I calculated the density and mean nearest-neighbour distance of 18 crystals that contain nickel with PET-MAD-S 1.6. The program used was UPET. The results are collected in the table.

| crystal | density (g/cm³) | mean nearest-neighbour distance (Å) |
|---|---|---|
| ZrNi (CsCl type) | 7.63 | 2.77 |
| NiAg2Sn (P4/nmm) | 9.81 | 2.72 |
| Ni3Pt3Sn2 (P-4m2) | 14.21 | 2.70 |
| ScZrNi3Ru3 (P-4m2) | 9.16 | 2.67 |
| Ni2AgSn (Heusler) | 9.83 | 2.66 |
| Ni4Bi3Sb (P-6m2) | 10.87 | 2.63 |
| Ni2Cu3AgSn2 (Amm2) | 9.52 | 2.60 |
| InNi2Sb (Pmn2_1) | 9.10 | 2.58 |
| NbNiSi4 (F222) | 5.43 | 2.56 |
| Al2NiRu (P4/mmm) | 7.04 | 2.54 |
| CaNi2Ge2 (I4/mmm) | 6.15 | 2.50 |
| CoNi4Cu5 (P-6m2) | 9.39 | 2.47 |
| HfNi2Si2 (I4/mmm) | 8.80 | 2.37 |
| Ni4SiGe3 (Pm) | 7.70 | 2.31 |
| CoNiSi4 (R-3m) | 5.03 | 2.28 |
| FeNiB2 (Pmc2_1) | 7.29 | 1.94 |
| LaNiBN (P4/nmm) | 7.17 | 1.90 |
| LiNiClO6 (P312) | 3.86 | 1.75 |

The columns for mean nearest-neighbour distance and density show a trend. The density mostly increases as the mean nearest-neighbour distance increases. One exception can be seen when ZrNi is compared with Ni2Cu3AgSn2. ZrNi has the larger mean nearest-neighbour distance, 2.77 Å against 2.60 Å. But its density is lower, 7.63 g/cm³ against 9.52 g/cm³.

The mean nearest-neighbour distance ranges from 1.75 Å for LiNiClO6 to 2.77 Å for ZrNi. Ni3Pt3Sn2 and ScZrNi3Ru3 have nearly the same mean nearest-neighbour distance, 2.70 Å and 2.67 Å. Their density, however, is clearly different: 14.21 g/cm³ against 9.16 g/cm³.